### Crystals that contain mercury: elastic constant C44, bulk modulus and mean nearest-neighbour distance

Calculations with Stillinger-Weber, performed in LAMMPS, provide the elastic constant C44, bulk modulus and mean nearest-neighbour distance of the 14 crystals that contain mercury tabulated below.

| crystal | C44 (GPa) | bulk modulus (GPa) | mean nearest-neighbour distance (Å) |
|---|---|---|---|
| Hg2TeS (R3m) | 16 | 50.87 | 2.60 |
| Zn2CdHg3Se6 (P3m1) | 18 | 56.80 | 2.53 |
| Hg6TeS5 (P3m1) | 19 | 63.20 | 2.55 |
| Hg4SeS3 (P3m1) | 20 | 63.83 | 2.55 |
| Zn5Hg3S8 (P3m1) | 22 | 86.69 | 2.37 |
| Cd5HgTe3S3 (P3m1) | 23 | 49.72 | 2.60 |
| Zn5Hg3SeS7 (P3m1) | 24 | 83.67 | 2.39 |
| Cd2Hg2TeS3 (P3m1) | 24 | 58.26 | 2.56 |
| Hg4TeSeS2 (P-4m2) | 24 | 54.77 | 2.59 |
| Cd3Hg4Se3S4 (R3m) | 25 | 59.41 | 2.55 |
| Zn3Cd2HgS6 (P3m1) | 27 | 81.14 | 2.40 |
| Cd7HgSe8 (P3m1) | 27 | 53.30 | 2.62 |
| Cd5HgSe4S2 (P3m1) | 29 | 55.71 | 2.58 |
| Cd4HgS5 (R3m) | 34 | 62.50 | 2.53 |

The crystals Cd7HgSe8 and Zn5Hg3S8 mark the two ends of the range in mean nearest-neighbour distance, with 2.62 Å and 2.37 Å, respectively. Ordering the crystals by bulk modulus shows that the mean nearest-neighbour distance mostly runs the other way. Those with a higher bulk modulus usually have a smaller mean nearest-neighbour distance. The trend does not hold for all pairs. The bulk modulus of Hg6TeS5 is higher than that of Zn2CdHg3Se6 (63.20 GPa against 56.80 GPa), but its mean nearest-neighbour distance is larger (2.55 Å against 2.53 Å).